### Table of mean nearest-neighbour distance, minimum direct gap and density for crystals that contain nitrogen

The following 13 crystals that contain nitrogen were calculated with LDA in CP2K, and the table gives their mean nearest-neighbour distance, minimum direct gap and density. The mean atomic mass is not a calculated quantity. It follows directly from the chemical formula.

```
crystal	mean nearest-neighbour distance (Å)	minimum direct gap (eV)	density (g/cm³)	mean atomic mass (u)
ScInN2 (P4/mmm)	2.2617	0.99	6.7	46.9
YSc3In3N7 (R3m)	2.2666	1.47	6.6	47.6
Al2InN3 (I4/mmm)	2.0026	3.07	6.0	35.1
InAlN2 (Pmn2_1)	1.9337	1.19	5.6	42.5
YSc6InN8 (C2/m)	2.2105	0.25	5.3	36.6
Y2Sc5GaN8 (C222)	2.2195	0.17	5.2	36.5
Y2AlGaN4 (Pmm2)	2.0130	1.43	5.2	41.3
Al3In2BN6 (P3m1)	1.8260	0.43	5.1	33.8
Al2InBN4 (P3m1)	1.7854	1.30	4.8	29.5
YAl3N4 (Pm-3m)	2.1606	1.42	4.6	28.2
AlN (zinc blende)	1.8761	4.61	3.3	20.5
AlBPN (R3m)	1.7540	1.78	3.1	20.7
Al5GaP4N2 (Cm)	2.0786	0.25	3.0	29.7
```

Crystals with a larger mean nearest-neighbour distance tend to have a higher mean atomic mass as well, though not in every case. The tendency does not hold for YAl3N4 compared with InAlN2. With a larger mean nearest-neighbour distance (2.1606 Å, against 1.9337 Å for InAlN2), YAl3N4 has a lower mean atomic mass, 28.2 u against 42.5 u. The largest mean nearest-neighbour distance in the table belongs to YSc3In3N7 (2.2666 Å), the smallest to AlBPN (1.7540 Å). With LDA, calculated volumes are typically slightly too small, and the densities correspondingly slightly too high. Not all of these crystals are known to be obtainable, and calculations of this kind cannot settle this. Some exist only on paper.